Density of states near the Fermi level and work function of films that contain gold

The table gives calculated values for 8 films that contain gold. It shows the density of states near the Fermi level and work function. We used LDA in GPAW for all of them. The crystal structures were relaxed with PBE before these calculations.

```
crystal         crystal structure    film  DOS within 0.2 eV of the Fermi level (states/eV per atom)  work function (eV)
Cu3AuSn4(010)                C2/m   6.4 Å                                                      0.524                4.47
InAuSn(001)                  C2/m  11.6 Å                                                      0.454                4.37
AuPdSn2(11-20)              P-3m1   6.3 Å                                                      0.454                4.49
Al4AuPd(11-20)               R-3m   8.5 Å                                                      0.421                4.67
Au2PbP2(110)                 Cmcm   6.4 Å                                                      0.373                4.81
ZnAuGe2(010)               Pmn2_1  13.0 Å                                                      0.333                4.55
CuAu(110)                  P4/mmm   6.1 Å                                                      0.322                5.34
AgAu5(100)                   C2/m  21.5 Å                                                      0.310                5.49
```

In the table, the density of states near the Fermi level ranges from 0.310 states/eV per atom for AgAu5(100) to 0.524 states/eV per atom for Cu3AuSn4(010). So Cu3AuSn4(010) has the highest density of states near the Fermi level and AgAu5(100) the lowest density of states near the Fermi level. In most cases, a higher density of states near the Fermi level goes with a smaller work function. There may be exceptions. The trend does not hold for Cu3AuSn4(010) and InAuSn(001). Cu3AuSn4(010) has a density of states near the Fermi level of 0.524 states/eV per atom and InAuSn(001) one of 0.454 states/eV per atom. Still, the work function of Cu3AuSn4(010) is larger: 4.47 eV against 4.37 eV. The 3 crystals that contain tin have a mean density of states near the Fermi level of 0.477 states/eV per atom. For the rest, the mean is 0.352 states/eV per atom.